Below are the lattice parameter a and elastic constant C12 for 9 crystals with the zinc-blende structure. All values were calculated with TPSS using VASP.

| crystal | a (Å) | C12 (GPa) |
|---|---|---|
| AlSb | 6.2080 | 38.0 |
| CdSe | 6.2012 | 51.5 |
| InAs | 6.1639 | 39.5 |
| InP | 5.9505 | 46.8 |
| GaAs | 5.7134 | 44.1 |
| AlAs | 5.7078 | 52.1 |
| AlP | 5.4909 | 64.1 |
| GaP | 5.4822 | 55.0 |
| AlN | 4.3869 | 157.1 |

Of all the crystals listed, AlN has the highest elastic constant C12 (157.1 GPa) and AlSb the lowest (38.0 GPa). On the whole, the elastic constant C12 is lower where the lattice parameter a is larger. CdSe goes against this tendency. Its lattice parameter a is larger than that of GaAs (6.2012 Å against 5.7134 Å), yet its elastic constant C12, 51.5 GPa, is higher than the 44.1 GPa of GaAs.